Table of density and volume per atom, calculated with MACE-MPA-0 in MACE 0.3.16, covering 18 crystals of 5 elements. Mean atomic masses were taken from the formulae and are not outputs of the runs.

```
crystal         structure  mean atomic mass (u)  density (g/cm³)  volume per atom (Å³)
Hf2TiSnPb4O12        Imm2                    77            9.047                14.172
YScTa2Ga4As4         C222                    90            8.687                17.114
CrGa4Fe2WGe4        I-42m                    76            8.284                15.317
BaSrHfSnO6         P4/nmm                    62            7.138                14.380
SrZrRuPbO6            I-4                    58            7.112                13.614
BaZrNbPbO6       P4_2/mmc                    62            7.077                14.657
KLaHfRuO6           F-43m                    55            6.963                13.201
BaSrFeBiO6          F-43m                    59            6.792                14.322
BaSrScTaO6       P4_2/mmc                    55            6.475                14.024
BaSrScTaO6         P4/nmm                    55            6.475                14.024
ZrTiV2Co4Si4           Pm                    49            6.231                13.082
InGe4BiSb2Te10         Pm                   119            6.041                32.587
CaZrTiPbO6          F-43m                    48            5.995                13.362
ZrSiGeSnO8           Imm2                    37            5.550                10.938
HfSi3GeSnN8            Pm                    40            5.297                12.677
AlGa2InSb2As2          Pm                    84            4.973                28.156
NaZnP2HO7             P-1                    22            3.207                11.361
BaSrLi8B4O12         Cmmm                    20            2.855                11.537
```

There is a general tendency here for a larger volume per atom to go with a higher mean atomic mass. BaZrNbPbO6 goes against this: its volume per atom is larger than that of Hf2TiSnPb4O12 (14.657 Å³ against 14.172 Å³), yet its mean atomic mass of 62 u is lower than the 77 u of Hf2TiSnPb4O12.

For the 12 entries that contain oxygen, the mean volume per atom comes to 13.299 Å³, against 19.822 Å³ for the others. The largest volume per atom in the table is that of InGe4BiSb2Te10 (32.587 Å³), the smallest that of ZrSiGeSnO8 (10.938 Å³).